Crystals of space group R-3m that contain bismuth: Grüneisen parameter, entropy at 298 K, density and Debye temperature

The numbers below are calculated, not measured. They give Grüneisen parameter, entropy at 298 K, density and Debye temperature for 12 crystals of space group R-3m that contain bismuth, from PET-OMAD-S runs in UPET 0.3.1.

| crystal | Grüneisen parameter at 300 K | entropy at 298 K (J/(K·mol of atoms)) | density (g/cm³) | elastic Debye temperature (K) |
|---|---|---|---|---|
| Bi | 0.9 | 55 | 10.085 | 122.2 |
| Bi4Te3 | 1.2 | 53 | 8.611 | 138.8 |
| AgBiTe2 | 2.4 | 52 | 8.435 | 161.2 |
| CsBiSe2 | 1.9 | 50 | 6.281 | 163.7 |
| TlBiS2 | 2.0 | 45 | 7.609 | 189.3 |
| Bi4S3 | 0.7 | 45 | 8.085 | 160.6 |
| CsBiS2 | 1.8 | 43 | 5.700 | 213.4 |
| AgBiS2 | 2.5 | 43 | 7.447 | 198.0 |
| LiBiSe2 | 1.6 | 41 | 6.648 | 211.1 |
| RbBiS2 | 2.0 | 41 | 5.319 | 227.8 |
| KBiS2 | 1.7 | 38 | 4.877 | 247.5 |
| NaBiS2 | 1.7 | 37 | 5.233 | 256.5 |

Of all these crystals, Bi has the highest density and KBiS2 the lowest. The values are 10.085 g/cm³ and 4.877 g/cm³. Density and Debye temperature tend to go opposite ways. Where the density is higher, the Debye temperature is usually lower. It doesn't hold for every pair. AgBiS2 has a density of 7.447 g/cm³ and CsBiSe2 one of 6.281 g/cm³. Still, the Debye temperature of AgBiS2 (198.0 K) is higher than that of CsBiSe2 (163.7 K).